The table below lists the density of states near the Fermi level, surface energy and mean nearest-neighbour distance of 15 films with (001) faces. I calculate all values with PBEsol in VASP.

| crystal | crystal structure | film | DOS within 0.2 eV of the Fermi level (states/eV per atom) | surface energy (J/m²) | mean nearest-neighbour distance (Å) |
|---|---|---|---|---|---|
| Fe2C(001) | Pnnm | 7.0 Å | 0.877 | 3.0 | 1.87 |
| NbPdSi(001) | Pnma | 7.4 Å | 0.819 | 2.5 | 2.50 |
| TaNb2CN2(001) | Immm | 9.4 Å | 0.552 | 2.0 | 2.12 |
| HfSi2(001) | Cmcm | 7.3 Å | 0.354 | 1.7 | 2.51 |
| Zn2Cu5(001) | C2/m | 5.8 Å | 0.272 | 1.7 | 2.45 |
| CoNi2Si6(001) | Immm | 17.0 Å | 0.166 | 1.6 | 2.30 |
| MgAl2Cu(001) | Cmcm | 14.2 Å | 0.357 | 1.6 | 2.53 |
| VC(001) | rock salt | 22.6 Å | 0.546 | 1.5 | 2.03 |
| Mg4Ni3(001) | C2/m | 16.0 Å | 0.620 | 1.2 | 2.46 |
| Si(001) | I4_1/amd | 22.4 Å | 0.375 | 1.2 | 2.44 |
| YbSi(001) | Cmcm | 11.5 Å | 0.250 | 1.0 | 2.71 |
| ScP(001) | rock salt | 10.5 Å | 0.136 | 0.9 | 2.59 |
| Ti3Sn2Sb2(001) | C2/m | 5.4 Å | 0.916 | 0.7 | 2.74 |
| Sr2AuC(001) | Cmcm | 10.0 Å | 0.990 | 0.6 | 2.66 |
| CrGeTe2(001) | Pnnm | 4.0 Å | 0.307 | 0.3 | 2.71 |

I see no clear relation between the density of states near the Fermi level and the surface energy in this table. Averaged over the crystals that contain carbon, 4 in all, the density of states near the Fermi level is 0.741 states/eV per atom. For the rest it is 0.416 states/eV per atom. The density of states near the Fermi level is highest for Sr2AuC(001), at 0.990 states/eV per atom, and lowest for ScP(001), at 0.136 states/eV per atom.